The band gaps of crystals with the zinc-blende structure

Below you will find 8 crystals with the zinc-blende structure. Their band gaps were calculated with PBEsol, and FLEUR was the program used. These calculations start from structures that had already been relaxed with PBE. Keep in mind that the mean atomic mass needs no calculation of this kind, since the formula already fixes it.

```
crystal  mean atomic mass (u)  band gap (eV)
MgO                      20.2          3.376
BeS                      20.5          2.974
BSb                      66.3          0.692
TiGe                     60.2          0.210
CdO                      64.2          0.000
MnSi                     41.5          0.000
GeSn                     95.7          0.000
SiPb                    117.6          0.000
```

Next, compare mean atomic mass and band gap. In this table, a higher mean atomic mass usually goes along with a smaller band gap. Exceptions do occur, such as BSb compared with MnSi. With 66.3 u against 41.5 u, BSb has the higher mean atomic mass, but its band gap (0.692 eV) is larger than that of MnSi (0.000 eV).